**Calculated work function and density of states near the Fermi level for films with (010) faces**

Below are work function and density of states near the Fermi level of 12 films with (010) faces. All values were calculated with WC using GPAW 26.7.0. Geometry relaxation was done separately, with PBE.

```
crystal	crystal structure	film	work function (eV)	DOS within 0.2 eV of the Fermi level (states/eV per atom)
IrWO4(010)	Cmmm	13.5 Å	5.1	0.37
CoReP(010)	Pnma	7.6 Å	5.2	0.93
MoP2(010)	Cmc2_1	22.5 Å	4.8	0.22
HfVSi4(010)	Amm2	5.4 Å	4.6	0.74
ZrSi(010)	–	8 Å, Si at the surface	3.6	0.47
CoNiB2(010)	Amm2	8.8 Å	5.0	0.53
TiNbO4(010)	Cmmm	10.2 Å	4.5	0.58
CoCuSiGe(010)	Pmn2_1	11.3 Å	4.8	0.62
TiSi(010)	Cmmm	8.4 Å	3.6	0.88
NbW(010)	Cmme	4.6 Å	4.6	1.20
FeSb2(010)	Pnnm	16.3 Å	4.7	0.87
ZrTe(010)	Pnma	7.6 Å	3.9	0.65
```

The density of states near the Fermi level is highest for NbW(010) at 1.20 states/eV per atom and lowest for MoP2(010) at 0.22 states/eV per atom. Work function and density of states near the Fermi level look unrelated across these entries.